What follows are calculated net spin moments per atom for 6 crystals that contain bismuth. I did the calculations in FLEUR MaX-R8.1 at the LDA (VWN) level. The crystal structures I started from were relaxed with PBEsol. The column with the mean atomic mass is taken from the formula, not from the calculations.

| crystal | mean atomic mass (u) | net moment per atom (μB) |
|---|---|---|
| TiFe2BiO6 (R3) | 46 | 0.0 |
| BiFeO3 (R3c) | 63 | 0.6 |
| GdBi2ClO4 (P4/mmm) | 84 | 0.9 |
| MnBiSeS (P3m1) | 94 | 0.7 |
| CaMnBi2 (P4/nmm) | 128 | 0.0 |
| NiReBi (half-Heusler) | 151 | 0.6 |

Net spin moment per atom and mean atomic mass don't seem to be connected here in any obvious way.